For 9 crystals that contain titanium, the density of states near the Fermi level and minimum optical phonon frequency were obtained from PBE calculations carried out in CP2K, and the results are compiled below.

| crystal | structure | DOS within 0.2 eV of the Fermi level (states/eV per atom) | min. optical phonon at Γ (cm⁻¹) |
|---|---|---|---|
| TiAlRuW | F-43m | 1.31 | 29.8 |
| TiAgIrMo | Pmm2 | 1.01 | 77.5 |
| TiAlCoAg | P4mm | 0.92 | 98.6 |
| Ti2C | R-3m | 0.63 | 262.0 |
| TiW4 | R-3m | 0.46 | 154.7 |
| ZrTiN2 | P4/mmm | 0.43 | 216.4 |
| TiN | NiAs type | 0.37 | 232.7 |
| TiNbC2 | P4/mmm | 0.32 | 258.1 |
| TiTaC2 | P4/mmm | 0.30 | 238.3 |

- As a general tendency, crystals whose density of states near the Fermi level is higher have a lower minimum optical phonon frequency.
- One counterexample is found in Ti2C, whose density of states near the Fermi level is higher than that of TiN (0.63 states/eV per atom against 0.37 states/eV per atom) while its minimum optical phonon frequency is higher (262.0 cm⁻¹ against 232.7 cm⁻¹).
- Among the crystals listed, Ti2C exhibits the highest minimum optical phonon frequency, at 262.0 cm⁻¹, while TiAlRuW exhibits the lowest, at 29.8 cm⁻¹.
- The 3 crystals that contain carbon show a mean minimum optical phonon frequency of 252.8 cm⁻¹, compared with 134.9 cm⁻¹ for the remaining ones.

Whether all of these crystals can be synthesised is not established by calculations of this kind, and some are known only in theory.